So far I have finished 11 point defects in crystals that contain titanium. The table shows their maximum shift of a host atom and maximum gap near the Fermi level, all calculated with PBE in the unnamed plane-wave code.

| crystal | crystal structure | defect | max. shift of a host atom (Å) | max. gap near the Fermi level (eV) |
|---|---|---|---|---|
| BaTiO3 | R3m | O interstitial, cell of 36 atoms | 0.81 | 2.3 |
| HfTiPb2O6 | P4mm | O interstitial, cell of 31 atoms | 0.75 | 2.7 |
| ZrTi3O8 | C222 | Ti interstitial, cell of 37 atoms | 0.53 | 2.5 |
| Hf3TiO8 | I-42m | Hf vacancy (8-fold site), cell of 23 atoms | 0.53 | 3.0 |
| MgTi2GeO6 | R3 | Mg vacancy, cell of 39 atoms | 0.45 | 1.3 |
| Ba2TiSnO6 | Amm2 | O vacancy (next to 1 Sn and 1 Ti), cell of 29 atoms | 0.33 | 1.2 |
| Mg2ZrTiS6 | R3 | Mg vacancy (site 2 of 2), cell of 39 atoms | 0.17 | 1.0 |
| HfTiGe2O8 | Immm | Hf-on-Ge antisite, cell of 36 atoms | 0.16 | 1.7 |
| TiO2 | Fd-3m | O vacancy, cell of 23 atoms | 0.15 | 2.7 |
| Ba2SrTi3O9 | Pmm2 | Ba vacancy, cell of 29 atoms | 0.13 | 2.1 |
| ZrHfTi2O8 | P2 | Hf-on-Ti antisite (site 1 of 2), cell of 36 atoms | 0.11 | 2.9 |

I see no clear relation between maximum gap near the Fermi level and maximum shift of a host atom in this table. Of the crystals in the table, the Hf vacancy in Hf3TiO8 has the largest maximum gap near the Fermi level (3.0 eV) and the Mg vacancy in Mg2ZrTiS6 the smallest maximum gap near the Fermi level (1.0 eV). Among the crystals that contain hafnium, 4 in all, the maximum gap near the Fermi level averages 2.6 eV, against 1.9 eV for the others.